**Minimum direct gaps across crystals that contain molybdenum**

For 6 crystals that contain molybdenum, the minimum direct gaps were calculated with PBE0@PBE. The calculations were run in GPAW, and the results are collected in the table below. Before these calculations, all structures were relaxed with r2SCAN+rVV10. Mean atomic masses are taken from the formula of each crystal.

| crystal | structure | minimum direct gap (eV) | mean atomic mass (u) |
|---|---|---|---|
| MoO3 | Pnma | 5.153 | 35.99 |
| Hg2MoO4 | C2/c | 3.382 | 80.16 |
| W3MoO8 | P-6m2 | 2.661 | 64.62 |
| W3MoSe8 | P-6m2 | 2.533 | 106.60 |
| W3MoTe8 | P-6m2 | 1.955 | 139.02 |
| WMo3Te7Se | P3m1 | 1.933 | 120.32 |

Where the mean atomic mass is higher, the minimum direct gap is mostly smaller. The tendency does not hold for Hg2MoO4 and W3MoO8. Of the two, Hg2MoO4 has the higher mean atomic mass, at 80.16 u compared with 64.62 u. Its minimum direct gap, however, is larger: 3.382 eV compared with 2.661 eV.